## Point defects in crystals that contain aluminium: change in volume per atom and density of states near the Fermi level

This table gathers 13 point defects in crystals that contain aluminium and gives the change in volume per atom and density of states near the Fermi level of each, as r2SCAN predicts them in VASP.

| crystal | crystal structure | defect | change in volume (%) | DOS within 0.4 eV of the Fermi level (states/eV per atom) |
|---|---|---|---|---|
| Al5Co2 | P6_3/mmc | Ni-doped, cell of 28 atoms | −1.379 | 0.41 |
| BaAl4 | I4/mmm | 20% K | −0.593 | 0.24 |
| Ti8Al4CN3 | P-3m1 | 25% Ga | −0.355 | 0.42 |
| TiAlCu2 | Heusler | 12.5% V | −0.268 | 0.44 |
| YAl3 | Cu3Au type | 12.5% Ca | 0.304 | 0.29 |
| AlCu | WC type | Li-doped, cell of 36 atoms | 0.456 | 0.23 |
| AlBSbN | R3m | 14.3% Zn | 0.460 | 0.09 |
| Ti4AlN5 | R-3m | 20% O | 0.764 | 0.33 |
| Al7Co | P2/m | 14.3% Ge | 0.881 | 0.40 |
| Hf3TiAl2C2 | P3m1 | Zr-doped, cell of 32 atoms | 1.324 | 0.31 |
| ScAl2 | cubic Laves | Y-doped, cell of 24 atoms | 1.576 | 0.50 |
| AlWMo2 | Heusler | 25% Hg | 1.986 | 0.74 |
| Al2Cu | I4/mcm | 12.5% Cd | 4.202 | 0.31 |

In these crystals, the density of states near the Fermi level does not follow the change in volume per atom in any clear way. Between AlBSbN with 14.3% Zn, at 0.09 states/eV per atom, and AlWMo2 with 25% Hg, at 0.74 states/eV per atom, lie the densities of states near the Fermi level of all the other crystals.